This entry covers 12 crystals that contain nitrogen. Their maximum zone-centre phonon frequency without LO shift and density come from PET-MAD-S 1.6 calculations run in UPET.

```
crystal	max. phonon at Γ, no LO shift (cm⁻¹)	density (g/cm³)
Zr5NbN6 (C2/m)	506	7.3
HfTi2N3 (I4/mmm)	576	8.4
YScIn2N4 (Pmmm)	585	6.8
HfMo4CN4 (Imm2)	665	9.7
Ga3BiN4 (Pm)	697	7.4
Al3GaP2N6 (P3m1)	708	3.8
AlGaIn2N4 (P2_1)	715	6.1
YAlGa2N4 (Cm)	744	5.1
Li2AlAuN2 (Pmn2_1)	782	6.2
Si2Ge3SnN8 (Pm)	1002	4.9
ZrSi5N8 (Pm)	1129	3.6
B5Sb2N3 (R3m)	1143	5.2
```

The density ranges from 3.6 g/cm³ for ZrSi5N8 up to 9.7 g/cm³ for HfMo4CN4. In general, where the density is higher, the maximum zone-centre phonon frequency without LO shift is lower, with some exceptions. HfMo4CN4 does not fit this tendency. Its density is higher than that of Zr5NbN6 (9.7 g/cm³ against 7.3 g/cm³), yet its maximum zone-centre phonon frequency without LO shift is higher (665 cm⁻¹ against 506 cm⁻¹).